Crystals of space group P4/nmm that contain tellurium: computed formation energy, lattice parameter a and band gap

For 6 crystals of space group P4/nmm that contain tellurium, the formation energy, lattice parameter a and band gap were calculated with LDA using SIESTA. The values are given below.

| crystal | formation energy (eV/atom) | a (Å) | band gap (eV) |
|---|---|---|---|
| HfSiTe | -0.796 | 3.6374 | 0.0 |
| Cd2TeSe | -0.332 | 4.0914 | 0.0 |
| SnPbTeSe | -0.442 | 4.3656 | 0.0 |
| NaCuTe | -0.431 | 4.2656 | 0.8 |
| NaLiTe | -1.046 | 4.4249 | 2.3 |
| KLiTe | -1.171 | 4.7073 | 2.6 |

The smallest lattice parameter a is obtained for HfSiTe (3.6374 Å) and the largest lattice parameter a for KLiTe (4.7073 Å). On the whole, band gap increases along with lattice parameter a: where the lattice parameter a is larger, the band gap is usually larger too. A counterexample is given by SnPbTeSe and NaCuTe. Although SnPbTeSe has the larger lattice parameter a (4.3656 Å against 4.2656 Å), a smaller band gap is obtained for it (0.0 eV against 0.8 eV).